This table collects calculated mean nearest-neighbour distance, density and lattice parameter c for 7 crystals of the NiAs type that contain nitrogen, obtained with MACE-MPA-0 in MACE.

| crystal | mean nearest-neighbour distance (Å) | density (g/cm³) | c (Å) |
|---|---|---|---|
| WN | 2.177 | 16.519 | 5.78 |
| PaN | 2.497 | 13.111 | 6.02 |
| InN | 2.363 | 8.132 | 5.70 |
| GaN | 2.132 | 7.178 | 5.02 |
| CrN | 2.023 | 6.673 | 5.02 |
| VN | 2.082 | 6.053 | 5.25 |
| BN | 1.752 | 3.836 | 3.93 |

As a tendency, the lattice parameter c increases with the mean nearest-neighbour distance, so crystals with a larger mean nearest-neighbour distance mostly show a larger lattice parameter c. The tendency does not hold for InN and WN. Although the mean nearest-neighbour distance of InN is larger (2.363 Å against 2.177 Å), its lattice parameter c is smaller (5.70 Å against 5.78 Å).